# Computed lattice parameter a and formation energy for selected crystals of space group P2_1/c that contain sulfur

We calculated the lattice parameter a and formation energy for 6 crystals of space group P2_1/c that contain sulfur with MACE-MPA-0 in MACE. The results are given in the table. Unlike the other columns, the mean atomic mass was not calculated but taken from the chemical formula.

| crystal | a (Å) | mean atomic mass (u) | formation energy (eV/atom) |
|---|---|---|---|
| LaAgTeS | 6.7397 | 101.6 | -1.29 |
| HfS2 | 6.0752 | 80.9 | -1.45 |
| FeAsS | 5.7028 | 54.3 | -0.46 |
| ZrS2 | 6.1613 | 51.8 | -1.43 |
| ZnNiS4 | 5.8384 | 42.1 | -0.29 |
| Li2SO4 | 8.5912 | 15.7 | -2.07 |

The lattice parameter a was largest for Li2SO4 and smallest for FeAsS, with values of 8.5912 Å and 5.7028 Å. As a rule, though not without exceptions, the crystals with the higher formation energy were those with the smaller lattice parameter a. Comparing LaAgTeS with HfS2 gave a counterexample. The formation energy of LaAgTeS, -1.29 eV/atom, was higher than that of HfS2, -1.45 eV/atom, whereas its lattice parameter a, 6.7397 Å, was larger than the 6.0752 Å found for HfS2.